Computed surface energy and mean nearest-neighbour distance for a set of films with (11-20) faces

Listed below are 11 films with (11-20) faces with their surface energy and mean nearest-neighbour distance. All values were computed with SevenNet-l3i5+D3(BJ) using SevenNet.

```
crystal	crystal structure	film	surface energy (J/m²)	mean nearest-neighbour distance (Å)
Mg2SeS(11-20)	R3m	6.2 Å	0.76	2.4143
GdY2N3(11-20)	P-3m1	6.9 Å	2.15	2.2374
CsGeCl3(11-20)	R3m	3.9 Å	0.17	2.6157
Sr2NF(11-20)	R-3m	7.6 Å	1.07	2.4326
InCuO2(11-20)	P6_3/mmc	6.6 Å	1.00	1.9045
Li2TaNbO6(11-20)	R-3	7.7 Å	1.35	1.9389
Sc2O3(11-20)	R3m	10.2 Å	1.02	2.0081
KBiS2(11-20)	R-3m	8.2 Å	0.46	2.7292
MgGeN2(11-20)	P3m1	8.0 Å	1.46	1.8715
GaInAsP(11-20)	R3m	6.2 Å	0.82	2.4242
BaAgBi(11-20)	P6_3/mmc	9.8 Å	0.73	3.0393
```

At the two ends of the range in mean nearest-neighbour distance stand BaAgBi(11-20), with 3.0393 Å, and MgGeN2(11-20), with 1.8715 Å. Crystals with a larger mean nearest-neighbour distance tend to have a lower surface energy. The trend does not hold for GdY2N3(11-20) against InCuO2(11-20). Although GdY2N3(11-20) has a larger mean nearest-neighbour distance, 2.2374 Å compared with 1.9045 Å, its surface energy of 2.15 J/m² is higher than the 1.00 J/m² of InCuO2(11-20).